The table gives calculated minimum direct gaps for 16 crystals that contain nitrogen. The calculations were done in SIESTA at the RPBE level. We did not relax the structures in this step. They had already been relaxed with PBEsol. Unlike the other columns, the mean atomic mass is taken from the formula and not from the calculations.

| crystal | mean atomic mass (u) | minimum direct gap (eV) |
|---|---|---|
| Sn3N4 (P6_3/m) | 59 | 0.25 |
| Sc5In2N7 (I4/mmm) | 39 | 0.26 |
| YSc2InN4 (I4/mmm) | 44 | 0.68 |
| Y6AlGaN8 (C2/m) | 46 | 0.84 |
| Sc4AlInN6 (Pm) | 34 | 0.92 |
| Y3Sc2InN6 (Cm) | 46 | 1.02 |
| ScGa2In3N6 (Cm) | 51 | 1.04 |
| Y2AlInN4 (P3m1) | 47 | 1.33 |
| Sc2AlN3 (C2/c) | 26 | 1.60 |
| ZnGeN2 (P2_1/c) | 42 | 1.81 |
| Sc2AlGa3N6 (P3m1) | 34 | 1.94 |
| Al2InBN4 (Cm) | 29 | 1.96 |
| Si5GeN8 (R-3m) | 23 | 2.53 |
| AlGa2N3 (P3m1) | 35 | 2.59 |
| ScGa2B3N6 (Cm) | 25 | 2.88 |
| Si3N4 (P6_3/m) | 20 | 4.46 |

Looking at the minimum direct gap, the two ends are Si3N4 (4.46 eV) and Sn3N4 (0.25 eV). In general, the minimum direct gap goes down as the mean atomic mass goes up, although not in every case. One case that goes against this is ScGa2In3N6 compared with Sc5In2N7. With a mean atomic mass of 51 u against 39 u, ScGa2In3N6 has the higher mean atomic mass, but its minimum direct gap of 1.04 eV is larger than the 0.26 eV of Sc5In2N7. We split the table into the 7 crystals that contain indium and the others. The mean minimum direct gap is 1.03 eV for the first group and 2.10 eV for the second.